# Crystals of space group P-6m2 that contain platinum: elastic constant C12, density and formation energy

The table lists the elastic constant C12, density and formation energy of 17 crystals of space group P-6m2 that contain platinum, calculated with PET-OMat-S in UPET.

```
crystal,C12 (GPa),density (g/cm³),formation energy (eV/atom)
Ag4PtIr3,153.3,15.57,0.27
NiPtRu2,199.2,13.89,0.15
Cu6PtIr,156.3,12.53,0.01
FePt9,202.5,19.55,-0.02
Co3Pt2Re3,196.9,17.13,-0.02
Cu6PtRh,147.6,11.11,-0.04
Co6NiPt,98.5,10.95,-0.04
Ga6CuPt,118.1,7.97,-0.12
Mn3Pt2Re3,195.4,17.00,-0.14
Mn6PtIr,154.2,12.68,-0.20
Al6CuPt,148.9,5.40,-0.25
Zn3Pt3Sn2,102.4,12.22,-0.27
Pt4SiGe,305.1,15.63,-0.35
AlInCu2Pt2,159.9,12.20,-0.38
DyFePt4,116.3,15.49,-0.57
SrAlPt,81.7,6.84,-0.80
Sr2AgPtAs2,70.5,6.97,-0.88
```

The highest elastic constant C12 in the table belongs to Pt4SiGe (305.1 GPa), the lowest to Sr2AgPtAs2 (70.5 GPa). Where the elastic constant C12 is higher, the density is mostly higher too. An exception: AlInCu2Pt2, with elastic constant C12 159.9 GPa, has a density of 12.20 g/cm³, while DyFePt4, with elastic constant C12 116.3 GPa, has 15.49 g/cm³. So AlInCu2Pt2 has the higher elastic constant C12, but its density is lower.